### Crystals that contain tungsten: density of states near the Fermi level, density and mean nearest-neighbour distance

We run PBEsol calculations in the unnamed code on 14 crystals that contain tungsten and collect their density of states near the Fermi level, density and mean nearest-neighbour distance in the table below. We work out the mean atomic mass from the formula, so it isn't a result of the calculations.

```
crystal	structure	mean atomic mass (u)	DOS within 0.2 eV of the Fermi level (states/eV per atom)	density (g/cm³)	mean nearest-neighbour distance (Å)
CrWO6	P4/mmm	41	0.41	5.41	1.832
WTeO6	P4/mmm	51	0.08	6.21	1.893
WB2	R-3m	68	0.30	12.57	1.931
TaWC2	P3m1	97	0.61	12.28	2.022
ZrW3N4	C2/m	87	0.49	13.78	2.111
Ta2W3CN4	I4/mmm	98	0.25	15.47	2.135
TaWN2	P-6m2	98	0.40	15.78	2.191
NiW	CsCl type	121	1.38	15.42	2.569
W3As4	I4/mmm	122	0.56	12.81	2.612
NbGa6W2	C222	98	0.63	10.55	2.615
NiIrW2	Pmmm	155	0.70	18.44	2.635
Ir4W	I4/m	191	0.82	22.10	2.696
WMo	Cmme	140	0.55	14.97	2.716
Nb4WMo5	P4/mmm	104	0.59	10.64	2.751
```

Nb4WMo5 has the largest mean nearest-neighbour distance in the table, 2.751 Å, and CrWO6 has the smallest, 1.832 Å. When the mean nearest-neighbour distance goes up, the mean atomic mass mostly goes up with it. Nb4WMo5 breaks this: its mean nearest-neighbour distance is 2.751 Å against 2.635 Å for NiIrW2, so it has the larger mean nearest-neighbour distance, yet its mean atomic mass of 104 u is lower than the 155 u of NiIrW2. Now look at NbGa6W2 and NiW, which give another exception. The mean nearest-neighbour distance of NbGa6W2 is larger (2.615 Å versus 2.569 Å), but its mean atomic mass comes out lower than that of NiW (98 u versus 121 u).